# Crystals that contain molybdenum compared by densities of states near the Fermi level

Below are the densities of states near the Fermi level of 7 crystals that contain molybdenum. The values are results of PBE calculations carried out with FLEUR. All structures used here had previously been relaxed with PBEsol. Values of the mean atomic mass follow from the composition and were not obtained from the calculations.

```
crystal,DOS within 0.2 eV of the Fermi level (states/eV per atom),mean atomic mass (u)
NaMoO3 (R-3c),0.2,33
MoB2 (R-3m),0.3,39
TiMoSi (P-62m),0.9,57
Co2NiMo3 (Cmmm),0.8,77
NiCuRuMo (F-43m),1.1,80
MoAs (P6_3/mmc),0.5,85
RuMo (Amm2),1.1,99
```

Crystals with a higher density of states near the Fermi level mostly also have a higher mean atomic mass. The trend is broken by TiMoSi and MoAs. With 0.9 states/eV per atom, TiMoSi has a higher density of states near the Fermi level than MoAs with 0.5 states/eV per atom, but the mean atomic mass of TiMoSi (57 u) is lower than that of MoAs (85 u).